**Computed volume per atom, formation energy, density of states near the Fermi level and Fermi velocity across crystals of space group Amm2 that contain germanium**

The table lists the volume per atom, formation energy, density of states near the Fermi level and Fermi velocity of 10 crystals of space group Amm2 that contain germanium. All values were calculated with PBEsol in VASP.

| crystal | volume per atom (Å³) | formation energy (eV/atom) | DOS within 0.2 eV of the Fermi level (states/eV per atom) | mean Fermi velocity (×10⁵ m/s) |
|---|---|---|---|---|
| GeSnSbCl | 24.522 | -0.16 | 0.455 | 6.344 |
| TiTaGe2 | 16.124 | -0.36 | 0.476 | 5.795 |
| Ca2AgGe | 24.798 | -0.45 | 0.602 | 3.783 |
| ScNbGe2 | 17.410 | -0.46 | 0.578 | 3.553 |
| ZrTiGe2 | 17.147 | -0.59 | 0.439 | 3.538 |
| Ca2GaGe | 24.745 | -0.63 | 0.309 | 4.263 |
| Ca2AuGe | 24.214 | -0.67 | 0.630 | 3.709 |
| Gd2SiGe | 22.061 | -0.90 | 0.686 | 3.287 |
| Y2SiGe | 21.505 | -0.94 | 0.499 | 4.489 |
| GdYGe2 | 22.315 | -0.95 | 0.569 | 4.019 |

The volume per atom spans from 16.124 Å³ for TiTaGe2 to 24.798 Å³ for Ca2AgGe. The volume per atom gives no useful guide to the Fermi velocity for these crystals. Among the 3 crystals that contain calcium, the mean volume per atom is 24.586 Å³. Among the others it is 20.155 Å³. GeSnSbCl and Ca2AgGe nearly match in volume per atom (24.522 Å³, 24.798 Å³). In Fermi velocity they are well apart (6.344 ×10⁵ m/s, 3.783 ×10⁵ m/s).